Calculated with LDA in PySCF, the Fermi velocity and density of states near the Fermi level of 17 crystals that contain sulfur are collected in the table below. Structures used here come from an earlier relaxation with PBE+D3(BJ). From the formula alone follows the mean atomic mass, which is therefore not a calculated quantity.

```
crystal           mean atomic mass (u)  mean Fermi velocity (×10⁵ m/s)  DOS within 0.2 eV of the Fermi level (states/eV per atom)
HfTeS (P3m1)                     112.7                            4.03                                                       0.23
PdS2 (CdI2 type)                  56.8                            4.37                                                       0.34
InHgSeS (P-6m2)                  106.6                            7.66                                                       0.26
RuS2 (CdI2 type)                  55.1                            2.33                                                       1.28
InCuSeS (P3m1)                    72.3                            2.70                                                       0.19
NbS2 (R3m)                        52.3                            2.61                                                       0.84
TaS2 (CdI2 type)                  81.7                            5.97                                                       0.44
TiS2 (CdI2 type)                  37.3                            3.61                                                       0.20
SnSeS (R3m)                       76.6                            5.91                                                       0.33
InS (rock salt)                   73.4                            7.92                                                       0.49
TaS2 (fluorite)                   81.7                            3.31                                                       1.20
WS2 (CdI2 type)                   82.7                            4.75                                                       0.36
GaS (NiAs type)                   50.9                            8.42                                                       0.28
NbS2 (CdI2 type)                  52.3                            4.81                                                       0.55
InS (NiAs type)                   73.4                            7.40                                                       0.33
MoS2 (CdI2 type)                  53.4                            3.89                                                       0.42
InS (P6_3/mmc)                    73.4                            5.80                                                       0.48
```

Across this set, the Fermi velocity does not follow the mean atomic mass in any clear way. Nearly equal in mean atomic mass, at 72.3 u and 73.4 u, InCuSeS and InS (rock salt) still differ clearly in Fermi velocity, at 2.70 ×10⁵ m/s and 7.92 ×10⁵ m/s.